Listed here are 10 crystals of two elements together with their density of states near the Fermi level and Fermi velocity. The calculations used PBEsol+D3 as implemented in GPAW. The calculations start from structures already relaxed with PBEsol. The mean atomic mass is not a calculated result. It follows from the formula.

| crystal | structure | DOS within 0.2 eV of the Fermi level (states/eV per atom) | mean Fermi velocity (×10⁵ m/s) | mean atomic mass (u) |
|---|---|---|---|---|
| TlBi | CsCl type | 0.56 | 11.496 | 206.7 |
| BaPb | Cmcm | 0.43 | 3.824 | 172.3 |
| Cu3Au | Cu3Au type | 0.29 | 8.527 | 96.9 |
| SnP | I4mm | 0.25 | 13.704 | 74.8 |
| AlIn | R-3m | 0.45 | 13.477 | 70.9 |
| AlAg | R-3m | 0.35 | 9.118 | 67.4 |
| MgAg | CsCl type | 0.28 | 12.708 | 66.1 |
| Al2Cu | antifluorite | 0.28 | 11.464 | 39.2 |
| Al2Cu | P-3m1 | 0.27 | 9.381 | 39.2 |
| Li3Cd | Fm-3m | 0.44 | 7.863 | 33.3 |

In this table, density of states near the Fermi level and Fermi velocity show no clear relation. Fermi velocity ranges from 3.824 ×10⁵ m/s for BaPb up to 13.704 ×10⁵ m/s for SnP.